**Crystals that contain nickel compared by density and transverse speed of sound**

Computed with SevenNet-0 (SevenNet 0.13.0): density and transverse speed of sound for 18 crystals that contain nickel.

```
crystal,density (g/cm³),transverse speed of sound (km/s)
Al4Ni2IrRu (R-3m),8.317,2.2
Fe3NiB4 (Pm),7.055,3.4
Ni2PdIrGe4 (Pm),9.795,1.6
CoNi2Cu (Pmm2),8.947,2.6
MnNi2Pt (P2/m),11.903,2.1
FeNi2 (I4/mmm),8.939,2.2
TiNiGe (half-Heusler),6.492,2.3
Fe2CoNi (Cm),8.641,2.2
NiRuSi2 (Pmn2_1),6.871,2.8
Fe3CoNi2 (C2/m),8.405,2.4
Co3NiCu (R3m),8.937,2.5
NiRh3 (Cu3Au type),11.257,2.6
Co2NiRuSi8 (C2/m),5.128,1.7
Fe2CoNi5 (Pmmm),8.714,2.4
NiGe2 (fluorite),7.130,1.6
NiCu7Ag2Pt2 (Pmmm),11.513,1.9
In8Ni3Ag (P422),8.222,1.1
Fe2NiPt (Pmmm),12.358,2.2
```

Fe3NiB4 tops the table in transverse speed of sound with 3.4 km/s, while In8Ni3Ag sits at the bottom with 1.1 km/s. The density says little about the transverse speed of sound here.